Computed values of band gap, volume per atom and maximum atomic spin moment for crystals that contain fluorine

The table lists the band gap, volume per atom and maximum atomic spin moment of 11 crystals that contain fluorine, as calculated with PBEsol in VASP 6.6.1. No calculation is required for the mean atomic mass, which is determined by the formula. It is usual for band gaps from PBEsol to fall below the measured ones.

| crystal | structure | band gap (eV) | volume per atom (Å³) | max. spin moment of an atom (μB) | mean atomic mass (u) |
|---|---|---|---|---|---|
| Li2MnF6 | P-31m | 2.1 | 9.72 | 2.685 | 20.31 |
| Li2MnF4 | Cmmm | 1.9 | 11.18 | 4.547 | 20.69 |
| MgFeF4 | Cmmm | 0.0 | 11.44 | 3.666 | 26.02 |
| CaCoF4 | Cmmm | 0.2 | 13.45 | 2.684 | 29.17 |
| MnPdF4 | Cmmm | 0.0 | 13.18 | 4.190 | 39.56 |
| Mn2PF | R-3m | 0.0 | 13.30 | 3.417 | 39.96 |
| Zr2HfCrF12 | R-3m | 0.0 | 17.88 | 3.951 | 40.06 |
| Cs2NaMnF6 | Fm-3m | 0.0 | 16.29 | 3.638 | 45.77 |
| CoPtF6 | R-3 | 0.3 | 12.25 | 2.629 | 46.00 |
| In2NiF4 | I4/mmm | 0.4 | 15.80 | 1.684 | 52.05 |
| Cs2CoAgF6 | Fm-3m | 0.0 | 16.27 | 2.805 | 54.66 |

Crystals with a higher mean atomic mass tend to have a larger volume per atom as well. Against this trend, the volume per atom of CoPtF6 (12.25 Å³) is smaller than that of CaCoF4 (13.45 Å³), even though the mean atomic mass of CoPtF6 (46.00 u) is higher than that of CaCoF4 (29.17 u).

The largest volume per atom in the table is found for Zr2HfCrF12 (17.88 Å³), the smallest for Li2MnF6 (9.72 Å³). Although Mn2PF and Zr2HfCrF12 have almost equal mean atomic masses, 39.96 u and 40.06 u, their volumes per atom are clearly different, at 13.30 Å³ and 17.88 Å³.